**Calculated gap between filled and empty levels and defect formation energy of selenium vacancies in crystals that contain selenium**

The table below lists the gap between filled and empty levels and defect formation energy of 20 selenium vacancies in crystals that contain selenium, which I calculated with r2SCAN+D3(BJ) in VASP 6.6.1.

| crystal | crystal structure | defect | gap between filled and empty levels (eV) | defect formation energy (eV) |
|---|---|---|---|---|
| Mo2SeS3 | Pm | Se vacancy, cell of 35 atoms | 0.517 | 2.7 |
| W3MoSe7S | P3m1 | Se vacancy (site 2 of 7), cell of 35 atoms | 0.634 | 3.2 |
| WMoSe2S2 | P3m1 | Se vacancy (site 1 of 4), cell of 35 atoms | 0.320 | 2.9 |
| AlGa7Se5S3 | P3m1 | Se vacancy (site 1 of 5), cell of 47 atoms | 0.864 | 3.6 |
| Mo2TeSeS2 | P3m1 | Se vacancy, cell of 23 atoms | 0.000 | 3.2 |
| Se | P3_221 | Se vacancy, cell of 26 atoms | 0.330 | 1.4 |
| Mo2Se3S | P3m1 | Se vacancy (site 3 of 3), cell of 23 atoms | 0.103 | 3.2 |
| Ga4Se3S | P3m1 | Se vacancy (site 1 of 3), cell of 31 atoms | 0.505 | 3.2 |
| Hf2Sn2Se5S3 | Pm | Se vacancy (site 4 of 5), cell of 23 atoms | 0.000 | 2.1 |
| W2Se3S | Pmn2_1 | Se vacancy (site 2 of 3), cell of 23 atoms | 0.716 | 3.1 |
| HfSe2 | CdI2 type | Se vacancy, cell of 26 atoms | 0.000 | 1.7 |
| Bi3SbTe4Se2 | R3m | Se vacancy (site 2 of 2), cell of 29 atoms | 0.310 | 1.9 |
| WMo3Se6S2 | Cm | Se vacancy (site 5 of 6), cell of 23 atoms | 0.174 | 3.2 |
| W2SeS3 | P-3m1 | Se vacancy, cell of 35 atoms | 0.419 | 2.8 |
| Hf5Se9S | P3m1 | Se vacancy (site 5 of 9), cell of 44 atoms | 0.000 | 4.2 |
| PtSn3Se8 | P2/m | Se vacancy (site 3 of 4), cell of 23 atoms | 0.596 | 1.7 |
| SiSe2 | P2_1/c | Se vacancy (site 4 of 4), cell of 23 atoms | 2.430 | 1.3 |
| In2TeSe | P3m1 | Se vacancy (site 2 of 2), cell of 31 atoms | 0.325 | 3.0 |
| BiSbTe2Se | R3m | Se vacancy (6-fold site), cell of 29 atoms | 0.572 | 2.3 |
| GaInSe2 | P3m1 | Se vacancy (site 2 of 4), cell of 31 atoms | 0.623 | 2.4 |

Separating the 3 crystals that contain hafnium from the rest gives mean gaps between filled and empty levels of 0.000 eV and 0.555 eV, respectively. Within this set, the defect formation energy and the gap between filled and empty levels vary without any evident connection. All defects considered here are neutral. I give their energies for atoms exchanged with the pure elements.